### Table of mean nearest-neighbour distance and surface energy for films that contain zinc

Each row is one of 11 films that contain zinc. The columns hold mean nearest-neighbour distance and surface energy. The values come from MACE-MPA-0+D3(BJ) calculations run in MACE 0.3.16.

```
crystal           crystal structure    film  mean nearest-neighbour distance (Å)  surface energy (J/m²)
MgZnCdTe3(10-10)             P6_3mc   7.7 Å                               2.7052                  0.337
ZnSe(11-20)                     R3m   6.0 Å                               2.4085                  0.547
Zn2CdSe3(10-10)              P6_3mc  10.6 Å                               2.4689                  0.430
ZnHgSeS(11-20)                 P3m1   6.2 Å                               2.3920                  0.418
MgZn5O6(10-10)                 P31m   4.9 Å                               1.9202                  1.269
ZnPbO2(010)                  P2_1/m   5.5 Å                               1.9521                  0.671
ZnGeN2(100)                  Pna2_1   8.2 Å                               1.8632                  1.891
Mg5ZnO6(10-10)                 P31m   5.0 Å                               1.9382                  1.702
ZnSe2(110)                     Pa-3   6.6 Å                               2.4427                  0.606
ZnCdO2(010)                  Pmc2_1  18.0 Å                               2.0315                  1.008
Mg4ZnO5(100)                   C2/m   4.3 Å                               1.8877                  3.296
```

- A higher surface energy tends to go with a smaller mean nearest-neighbour distance.
- ZnSe2(110) and ZnHgSeS(11-20) are one exception to this. The surface energy of ZnSe2(110) is higher (0.606 J/m² against 0.418 J/m²). Its mean nearest-neighbour distance is larger (2.4427 Å against 2.3920 Å).
- The mean nearest-neighbour distance ranges from 1.8632 Å for ZnGeN2(100) to 2.7052 Å for MgZnCdTe3(10-10).